## Densities across crystals that contain oxygen

The table lists densities for 8 crystals that contain oxygen, calculated with MACE-MPA-0 in MACE 0.3.16. Mean atomic mass follows directly from composition and needs no calculation.

| crystal | structure | mean atomic mass (u) | density (g/cm³) |
|---|---|---|---|
| ZrSiO4 | P2/c | 30.6 | 4.4 |
| NaHf2BiO6 | Fm-3m | 68.5 | 8.2 |
| Y3ScO6 | P3m1 | 40.8 | 5.1 |
| Li6CO | P-6m2 | 8.7 | 1.5 |
| SnPb2O4 | I4/mmm | 85.3 | 9.0 |
| Zn2SnO3 | P3m1 | 49.6 | 5.7 |
| Mg2GeO4 | P-3m1 | 26.5 | 3.9 |
| ZrSnPb2O6 | Amm2 | 72.0 | 8.1 |

The table shows a tendency for density to follow mean atomic mass. Crystals with a higher mean atomic mass mostly have a higher density. The tendency does not hold for ZrSnPb2O6 and NaHf2BiO6. Despite a higher mean atomic mass (72.0 u against 68.5 u), ZrSnPb2O6 has a lower density, 8.1 g/cm³ against 8.2 g/cm³. For the 3 crystals that contain tin, the mean density comes to 7.6 g/cm³. The other crystals give 4.6 g/cm³. Density ranges from 1.5 g/cm³ for Li6CO to 9.0 g/cm³ for SnPb2O4.